## Minimum optical phonon frequency, mean nearest-neighbour distance and maximum zone-centre phonon frequency without LO shift of crystals of space group R3

The table lists the minimum optical phonon frequency, mean nearest-neighbour distance and maximum zone-centre phonon frequency without LO shift of 9 crystals of space group R3, all calculated with r2SCAN in the unnamed code.

\begin{tabular}{lrrr}
\hline
crystal & min. optical phonon at Γ (cm⁻¹) & mean nearest-neighbour distance (Å) & max. phonon at Γ, no LO shift (cm⁻¹) \\
\hline
Mg2TiGeSe6 & 63 & 2.557 & 273 \\
Ti2ZnGeO6 & 66 & 1.921 & 660 \\
NaTi2BiO6 & 93 & 1.964 & 817 \\
Mg2SiGeSe6 & 95 & 2.516 & 336 \\
Si11Ge & 101 & 2.355 & 509 \\
Lu2MgHfO6 & 119 & 2.081 & 674 \\
Ru4Si3Ge & 153 & 2.395 & 436 \\
Sc2GaInO6 & 154 & 2.021 & 650 \\
Ni3SO6 & 165 & 1.783 & 707 \\
\hline
\end{tabular}

The mean nearest-neighbour distance ranges from 1.783 Å for Ni3SO6 to 2.557 Å for Mg2TiGeSe6. The maximum zone-centre phonon frequency without LO shift and the mean nearest-neighbour distance broadly run against each other: crystals whose maximum zone-centre phonon frequency without LO shift is higher mostly have a smaller mean nearest-neighbour distance. An exception is NaTi2BiO6: its maximum zone-centre phonon frequency without LO shift is higher than that of Ti2ZnGeO6 (817 cm⁻¹ against 660 cm⁻¹), yet its mean nearest-neighbour distance is larger (1.964 Å against 1.921 Å).